## Overview of shear modulus, transverse speed of sound and density in crystals that contain aluminium

This page collects the shear modulus, transverse speed of sound and density of 15 crystals that contain aluminium, as calculated with MACE-MPA-0 in MACE. Some of these crystals exist only on paper, and calculations like these do not show which of them can be made.

| crystal | shear modulus (GPa) | transverse speed of sound (km/s) | density (g/cm³) |
|---|---|---|---|
| AlInAg2Te4 (I-4) | 13 | 1.54 | 5.404 |
| Al3In3As4P2 (C222) | 29 | 2.59 | 4.303 |
| Al5CoIr (Cm) | 44 | 2.62 | 6.429 |
| Zr3Al3Cu2Pt (P-62m) | 55 | 2.75 | 7.231 |
| Al2CoAg (P4/mmm) | 52 | 2.81 | 6.641 |
| Al4Ga3As7 (R3m) | 35 | 2.85 | 4.251 |
| Ti3Al2Ni2Cu3 (Amm2) | 56 | 3.02 | 6.075 |
| Al2CuRu (P4mm) | 83 | 3.51 | 6.762 |
| TaAlRu2 (Heusler) | 145 | 3.55 | 11.532 |
| ZnAlInO4 (Imma) | 74 | 3.64 | 5.584 |
| Al4CuRu (P4/mmm) | 64 | 3.76 | 4.545 |
| Ta2Al9W (Fmmm) | 104 | 3.78 | 7.295 |
| Sc3AlIn3N7 (Cm) | 107 | 4.19 | 6.110 |
| ScAl2 (cubic Laves) | 69 | 4.82 | 2.994 |
| Ti4AlN5 (C2/m) | 154 | 5.50 | 5.091 |

Of all the entries, Ti4AlN5 comes out with the highest transverse speed of sound (5.50 km/s) and AlInAg2Te4 with the lowest transverse speed of sound (1.54 km/s). The shear modulus and the transverse speed of sound go roughly together in this table, in that a higher shear modulus usually comes with a higher transverse speed of sound. One exception is TaAlRu2 against ScAl2: TaAlRu2 has the higher shear modulus (145 GPa against 69 GPa), yet its transverse speed of sound is lower, at 3.55 km/s compared with 4.82 km/s. Another counter-example: although Al2CuRu has a higher shear modulus than Al4CuRu (83 GPa and 64 GPa respectively), its transverse speed of sound is lower, at 3.51 km/s compared with 3.76 km/s.